Listed here are 8 crystals that contain tantalum together with their density, volume per atom and effective hole mass, which were obtained from PW91 calculations in VASP. Mean atomic masses were obtained from the formulas and are not outputs of the calculations.

```
crystal     structure  density (g/cm³)  mean atomic mass (u)  volume per atom (Å³)  hole mass (mₑ)
TaPb2BiO6       Fm-3m              9.4                 90.03                 15.84           0.335
ScTaO4          P-4m2              7.4                 48.32                 10.80           1.311
TaSbO5             Pm              6.4                 54.67                 14.14           2.041
LiTaNbHO6          R3              6.4                 37.78                  9.87           1.726
Li2TaNbO6          R3              5.8                 38.37                 10.95           2.207
NaLiTaNbO6         R3              5.7                 39.98                 11.66           2.909
Li2TaNbSe6         R3              5.6                 76.16                 22.47           0.488
Li2TaNbS6          R3              4.1                 48.01                 19.61           0.753
```

With 2.909 mₑ, NaLiTaNbO6 shows the largest effective hole mass in the table, while the smallest effective hole mass, 0.335 mₑ, belongs to TaPb2BiO6. Crystals with a larger effective hole mass tend to have a lower mean atomic mass. An exception is TaSbO5: its effective hole mass (2.041 mₑ) is larger than that of Li2TaNbS6 (0.753 mₑ), yet its mean atomic mass, 54.67 u, is higher than that of Li2TaNbS6 (48.01 u).